**A look at maximum shift of a host atom, defect formation energy and outward shift of the neighbours in platinum vacancies**

The following table brings together 7 platinum vacancies, with maximum shift of a host atom, defect formation energy and outward shift of the neighbours for each, as calculated with r2SCAN in the unnamed program.

| crystal | crystal structure | defect | max. shift of a host atom (Å) | defect formation energy (eV) | mean outward shift of neighbours (Å) |
|---|---|---|---|---|---|
| LaPtBi | half-Heusler | Pt vacancy, cell of 23 atoms | 0.113 | 1.0 | -0.03 |
| Pd2Pt | P-3m1 | Pt vacancy, cell of 23 atoms | 0.087 | 1.0 | -0.04 |
| La3Pt3Bi4 | I-43d | Pt vacancy, cell of 39 atoms | 0.079 | 1.2 | -0.05 |
| PtRu3 | Imm2 | Pt vacancy, cell of 35 atoms | 0.098 | 2.3 | -0.06 |
| PtSb2 | Pa-3 | Pt vacancy, cell of 23 atoms | 0.117 | 2.1 | -0.09 |
| ThPt2 | cubic Laves | Pt vacancy, cell of 23 atoms | 0.116 | 2.7 | -0.10 |
| YPt2Si2 | P4/nmm | Pt vacancy (5-fold site), cell of 29 atoms | 0.291 | 3.4 | -0.24 |

There is a general trend linking the two properties. Crystals whose defect formation energy is higher mostly have an outward shift of the neighbours that is smaller. The Pt vacancy in PtRu3 and the Pt vacancy in PtSb2 go against the tendency: the Pt vacancy in PtRu3 has the higher defect formation energy of the two (2.3 eV against 2.1 eV), while its outward shift of the neighbours is larger (-0.06 Å against -0.09 Å). Of all the crystals listed, the Pt vacancy in LaPtBi has the largest outward shift of the neighbours, namely -0.03 Å, and the Pt vacancy in YPt2Si2 the smallest, namely -0.24 Å. Here the defects carry no charge, and their energies are calculated for exchange of atoms with the pure elements.